## Calculated mean nearest-neighbour distance and density of crystals that contain niobium

Here the calculated mean nearest-neighbour distance and density are shown for 16 crystals that contain niobium. The values come from vdW-DF-cx calculations carried out in SIESTA. The mean atomic mass in the table is not a result of the calculations. It follows directly from the chemical formula.

\begin{tabular}{lrrrr}
\hline
crystal & structure & mean nearest-neighbour distance (Å) & density (g/cm³) & mean atomic mass (u) \\
\hline
Hf2TiNbSi4 & Pmmm & 2.63 & 7.807 & 76.26 \\
NbWSi4 & Amm2 & 2.63 & 7.497 & 64.85 \\
TaNb3Si3Ge & Pm & 2.61 & 7.868 & 77.07 \\
LiNbSe3 & R-3c & 2.54 & 5.003 & 67.35 \\
NbWSe2S2 & P-6m2 & 2.52 & 7.001 & 83.13 \\
NbReMo2S8 & P-6m2 & 2.42 & 5.649 & 60.62 \\
Hf5NbN6 & P2/m & 2.23 & 12.965 & 89.12 \\
TaNbN2 & P4/mmm & 2.20 & 11.742 & 75.47 \\
Nb2C & Pnma & 2.18 & 7.896 & 65.94 \\
BaCaNb2O6 & P4mm & 2.16 & 5.735 & 45.92 \\
NbVC & P3m1 & 2.09 & 6.973 & 51.95 \\
ZrNbO4 & P-4m2 & 2.07 & 6.336 & 41.35 \\
NbO2 & rutile & 2.02 & 5.882 & 41.63 \\
NaNbO3 & R3c & 2.02 & 4.498 & 32.78 \\
Ti2NbWO8 & Immm & 1.98 & 6.315 & 41.71 \\
NbWO5 & I4mm & 1.87 & 4.629 & 50.96 \\
\hline
\end{tabular}

The mean nearest-neighbour distance mostly follows the mean atomic mass, so that a higher mean atomic mass tends to come with a larger mean nearest-neighbour distance. This does not hold for Hf5NbN6 and NbWSi4. Although Hf5NbN6 has the higher mean atomic mass of the two (89.12 u against 64.85 u), its mean nearest-neighbour distance is smaller, at 2.23 Å against 2.63 Å. Likewise, NbWO5 has a higher mean atomic mass than ZrNbO4 (50.96 u and 41.35 u), while its mean nearest-neighbour distance is smaller than that of ZrNbO4 (1.87 Å and 2.07 Å).